Crystals of space group Cmmm and their mean nearest-neighbour distance and shear modulus

This covers 13 crystals of space group Cmmm. For each one the table gives mean nearest-neighbour distance and shear modulus, calculated with SevenNet-l3i5 in SevenNet.

| crystal | mean nearest-neighbour distance (Å) | shear modulus (GPa) |
|---|---|---|
| NbAlO4 | 1.955 | 103.33 |
| KLiTa2O6 | 2.141 | 98.40 |
| RuGeO4 | 1.936 | 85.30 |
| IrWO4 | 2.031 | 78.29 |
| Ba3Nb2SnO9 | 2.253 | 74.91 |
| V3WO8 | 1.954 | 71.22 |
| ZrTeO4 | 2.146 | 63.51 |
| BiVO4 | 2.000 | 62.79 |
| Al2CuIr | 2.556 | 53.19 |
| Co3PdSi8 | 2.314 | 29.99 |
| RbBaFe4As4 | 2.551 | 28.31 |
| RbKFe4As4 | 2.570 | 21.88 |
| MgZnSe2 | 2.512 | 11.83 |

MgZnSe2 has the lowest shear modulus here, 11.83 GPa. At the other end is NbAlO4, with 103.33 GPa. Shear modulus and mean nearest-neighbour distance tend to go opposite ways. Where the shear modulus is higher, the mean nearest-neighbour distance is usually smaller.

The trend breaks for KLiTa2O6 and V3WO8. Their shear moduli are 98.40 GPa and 71.22 GPa, their mean nearest-neighbour distances 2.141 Å and 1.954 Å. So KLiTa2O6 has the higher shear modulus but a larger mean nearest-neighbour distance. Likewise for Ba3Nb2SnO9 and BiVO4. For Ba3Nb2SnO9 the shear modulus is 74.91 GPa, for BiVO4 it is 62.79 GPa. So Ba3Nb2SnO9 has the higher shear modulus. But the mean nearest-neighbour distance of Ba3Nb2SnO9 (2.253 Å) is larger than that of BiVO4 (2.000 Å). Group the crystals by whether they contain oxygen. The 8 that do have a mean shear modulus of 79.72 GPa. The others come to 29.04 GPa.